# Table of mean nearest-neighbour distance and band gap for crystals of space group Cm

Below are the mean nearest-neighbour distance and band gap of 10 crystals of space group Cm. They were calculated with rev-vdW-DF2. The program was VASP 6.6.1. Unlike the other columns, the mean atomic mass does not come from the calculations. It is read off the formula.

| crystal | mean nearest-neighbour distance (Å) | mean atomic mass (u) | band gap (eV) |
|---|---|---|---|
| Sb4As2TeSe3 | 2.6622 | 100.14 | 0.0 |
| Sn2Te3S | 2.8249 | 108.71 | 0.0 |
| ReWMo2S8 | 2.4082 | 68.20 | 0.0 |
| Bi3SbTe2Se2S2 | 2.8755 | 122.60 | 0.2 |
| HfSn2Se3S3 | 2.6107 | 83.22 | 0.3 |
| ZrHf2Se5S | 2.6290 | 97.24 | 0.4 |
| AlIn3Se4 | 2.5808 | 85.92 | 0.5 |
| Bi6Te3Se4S2 | 2.9167 | 134.45 | 0.7 |
| BiSb3S8 | 2.3939 | 69.23 | 0.9 |
| NaLi7O4 | 1.9664 | 11.30 | 4.3 |

Crystals with a higher mean atomic mass mostly have a larger mean nearest-neighbour distance as well. AlIn3Se4 and HfSn2Se3S3 go against this tendency. The mean atomic mass of AlIn3Se4 is higher, at 85.92 u against 83.22 u. Yet its mean nearest-neighbour distance is smaller, at 2.5808 Å against 2.6107 Å. The largest mean nearest-neighbour distance belongs to Bi6Te3Se4S2. The smallest mean nearest-neighbour distance belongs to NaLi7O4.